**Crystals of space group Pmmm that contain tungsten: longitudinal speed of sound, bulk modulus and Debye temperature**

The values in the following table are the longitudinal speed of sound, bulk modulus and Debye temperature of 10 crystals of space group Pmmm that contain tungsten. I obtained them from PET-OMat-S calculations carried out in UPET 0.3.1.

```
crystal,longitudinal speed of sound (km/s),bulk modulus (GPa),elastic Debye temperature (K)
TaNbAl12W2,6.03,131.24,457.3
Ta3Nb4W,4.15,185.63,179.3
Ta3Nb3W2,4.19,202.39,197.2
Nb3WO8,7.21,229.48,522.8
CoPdPtW,4.90,241.28,353.2
NiPtW2,4.59,256.91,303.6
Hf2RuWN4,5.57,262.76,437.4
NiIrW2,4.93,282.06,347.5
Ru3W,5.84,286.97,436.3
RhIrWMo,5.62,297.47,420.3
```

I find the highest longitudinal speed of sound for Nb3WO8 and the lowest for Ta3Nb4W, at 7.21 km/s and 4.15 km/s respectively. Where one crystal has a higher Debye temperature than another, its longitudinal speed of sound is usually higher too. The longitudinal speed of sound of CoPdPtW is lower than that of NiIrW2 (4.90 km/s against 4.93 km/s), even though CoPdPtW has the higher Debye temperature (353.2 K against 347.5 K). These calculations say nothing about whether each crystal can be made. Some of them exist only on paper.